Calculated mean nearest-neighbour distance and formation energy for crystals of three elements

Below you will find mean nearest-neighbour distance and formation energy of 7 crystals of three elements. The numbers come from SevenNet-l3i5 calculations run in SevenNet 0.13.0. Keep in mind that the mean atomic mass is taken from the formula rather than calculated.

| crystal | mean nearest-neighbour distance (Å) | mean atomic mass (u) | formation energy (eV/atom) |
|---|---|---|---|
| MgHgTe2 (R3m) | 2.845 | 120.0 | -0.5168 |
| Cd2PbO4 (I4/mmm) | 2.109 | 70.9 | -0.6259 |
| Ni2SiGe (Pmm2) | 2.332 | 54.5 | -0.3072 |
| SrZrO3 (Imma) | 2.202 | 45.4 | -3.2403 |
| TiNiSi2 (P4/mmm) | 2.580 | 40.7 | -0.5100 |
| CeSiO4 (I4_1/amd) | 1.761 | 38.7 | -3.0999 |
| Mg14AlSb (P-6m2) | 3.128 | 30.6 | -0.0221 |

The formation energy is highest for Mg14AlSb, at -0.0221 eV/atom, and lowest for SrZrO3, at -3.2403 eV/atom. In most cases a higher formation energy goes along with a larger mean nearest-neighbour distance.

Ni2SiGe and MgHgTe2 are a case where it does not hold. Ni2SiGe has -0.3072 eV/atom for formation energy and MgHgTe2 has -0.5168 eV/atom, yet the mean nearest-neighbour distance of Ni2SiGe is smaller, at 2.332 Å against 2.845 Å. Taking the 3 crystals that contain oxygen as one group, their mean formation energy is -2.3220 eV/atom, while the rest of the table averages -0.3390 eV/atom.